This page collects the band gap, effective hole mass, effective electron mass and volume per atom of 16 crystals of space group Ama2, as calculated with r2SCAN in VASP 6.6.1.

```
crystal,band gap (eV),hole mass (mₑ),electron mass (mₑ),volume per atom (Å³)
Ag2GePbO4,1.7,2.50,0.98,15.064
Zn2GaAgS4,0.8,0.53,0.18,20.611
Mg2AlAgS4,2.0,0.82,0.26,21.946
Ga2CdS4,1.4,0.61,0.25,22.939
Ga2HgS4,1.1,0.52,0.24,22.971
Al2Ga2SbAs2P,1.1,0.20,0.16,23.634
MgAg2SnS4,0.8,0.46,0.18,23.863
Ga4TeSeS2,0.4,0.51,0.46,24.018
ZnIn2S4,1.8,0.64,0.22,24.209
CdAg2SnS4,0.4,0.32,0.11,24.604
GaInCdS4,1.7,0.69,0.23,24.812
Ag2GePbSe4,1.2,0.68,0.37,25.726
Zn2AlCuTe4,1.1,0.27,0.17,28.023
Cu2HgSiTe4,0.3,0.14,0.07,28.123
BaHgGeSe4,1.6,0.78,0.47,30.726
CsAg2Br2Cl,2.6,1.52,0.40,33.430
```

The effective electron mass ranges from 0.07 mₑ for Cu2HgSiTe4 up to 0.98 mₑ for Ag2GePbO4. A larger effective electron mass tends to go with a larger effective hole mass, although not in every case.

This does not hold for Ga4TeSeS2 and GaInCdS4. The effective electron mass of Ga4TeSeS2 is larger (0.46 mₑ against 0.23 mₑ), but its effective hole mass of 0.51 mₑ is smaller than the 0.69 mₑ of GaInCdS4. The 3 crystals that contain germanium have a mean effective electron mass of 0.61 mₑ, compared with 0.23 mₑ for the rest.